Each row of the table is one of 11 crystals of space group Cmmm, with its maximum zone-centre phonon frequency without LO shift and Young's modulus as obtained from PET-OMAD-S calculations in UPET.

```
crystal     max. phonon at Γ, no LO shift (cm⁻¹)  Young's modulus (GPa)
SrHfCu8Ge2                                 311.5                  129.4
Na3BiSe4                                   198.8                   37.3
TaWGe4                                     234.0                  289.2
ZrTiN                                      586.8                  291.4
TaNbMo2                                    229.5                  164.5
TiSi3O8                                    887.4                  426.1
Li3BiSe4                                   313.9                   61.0
Zr3VC4                                     736.5                  400.1
TaMo                                       219.9                  167.9
Al3PtRh2                                   333.2                  227.5
Ge3SnS4                                    240.9                   83.1
```

Across most of the table, the crystals with a higher maximum zone-centre phonon frequency without LO shift are also the ones with a higher Young's modulus. This does not hold for Li3BiSe4 and TaMo. Although Li3BiSe4 has the higher maximum zone-centre phonon frequency without LO shift of the two (313.9 cm⁻¹ against 219.9 cm⁻¹), its Young's modulus is lower, at 61.0 GPa against 167.9 GPa. Looking at the maximum zone-centre phonon frequency without LO shift column, TiSi3O8 comes out on top with 887.4 cm⁻¹ and Na3BiSe4 at the bottom with 198.8 cm⁻¹.